Calculated surface energy, maximum atomic spin moment, work function and density of states near the Fermi level for films with (001) faces

The table lists the surface energy, maximum atomic spin moment, work function and density of states near the Fermi level of 10 films with (001) faces, calculated with PBEsol in Quantum ESPRESSO.

| crystal | crystal structure | film | surface energy (J/m²) | max. spin moment of an atom (μB) | work function (eV) | DOS within 0.2 eV of the Fermi level (states/eV per atom) |
|---|---|---|---|---|---|---|
| MnO(001) | rock salt | 4.3 Å | 0.6 | 3.96 | 3.087 | 0.343 |
| Nb2CrCN2(001) | Immm | 9.2 Å | 2.0 | 1.89 | 3.493 | 0.427 |
| Co4Ru(001) | C2/m | 15.8 Å | 3.1 | 1.76 | 4.394 | 1.458 |
| FeCo(001) | P2/c | 5.7 Å | 2.9 | 2.78 | 4.506 | 1.067 |
| FeNi(001) | Pmma | 12.9 Å | 2.4 | 2.84 | 4.613 | 0.796 |
| NiCu(001) | C2/m | 12.7 Å | 2.2 | 0.43 | 4.687 | 1.134 |
| FeCo2(001) | I4/mmm | 15.9 Å | 3.1 | 2.55 | 4.718 | 1.113 |
| YCrO4(001) | I4_1/a | 11.1 Å | 0.7 | 0.88 | 4.844 | 0.429 |
| TiAu2(001) | I4/mmm | 12.7 Å | 2.0 | 0.33 | 5.245 | 1.047 |
| Cr3S4(001) | C2/m | 5.2 Å | 1.2 | 1.29 | 5.411 | 0.702 |

MnO(001) has the largest maximum atomic spin moment in the table (3.96 μB), and TiAu2(001) has the smallest (0.33 μB). Where the work function is larger, the maximum atomic spin moment is mostly smaller. One exception: FeNi(001) has a larger work function than Nb2CrCN2(001) (4.613 eV against 3.493 eV), while its maximum atomic spin moment is larger (2.84 μB against 1.89 μB). The maximum atomic spin moment averages 2.72 μB over the 3 crystals that contain iron and 1.51 μB over all others. FeNi(001) and NiCu(001) have nearly the same work function (4.613 eV and 4.687 eV) but clearly different maximum atomic spin moment: 2.84 μB against 0.43 μB.